**Crystals of space group R3 that contain oxygen: Debye temperature, elastic constant C13 and effective electron mass**

For 10 crystals of space group R3 that contain oxygen, the Debye temperature, elastic constant C13 and effective electron mass were calculated with PBE using the unnamed code, and the results are collected in the following table.

```
crystal     elastic Debye temperature (K)  C13 (GPa)  electron mass (mₑ)
Li2TaPO6                            736.4      116.7               1.204
AlGa3O6                             646.9      112.5               0.261
LuSc2AlO6                           562.2      108.6               2.033
Y2ScAlO6                            562.8      101.3               2.083
Li2TaAsO6                           654.7       96.8               0.718
Li2TaSbO6                           592.4       89.6               0.681
LaAl2GaO6                           572.2       89.5               0.371
MgZnGe2O6                           564.5       72.3               0.268
MgTiGeSnO6                          483.0       43.1               0.748
ZnCdGeSnO6                          367.4       41.4               0.210
```

The highest Debye temperature in the table belongs to Li2TaPO6 (736.4 K), while ZnCdGeSnO6 has the lowest (367.4 K). The Debye temperature and the elastic constant C13 tend to rise together: most crystals with a higher Debye temperature also have a higher elastic constant C13. Not every pair follows this rule. With 592.4 K against 562.2 K, Li2TaSbO6 has a higher Debye temperature than LuSc2AlO6, but its elastic constant C13 is lower: 89.6 GPa compared with 108.6 GPa. LaAl2GaO6 also departs from the tendency. Its Debye temperature of 572.2 K is higher than the 562.8 K of Y2ScAlO6, yet its elastic constant C13, 89.5 GPa, is lower than that of Y2ScAlO6, which is 101.3 GPa.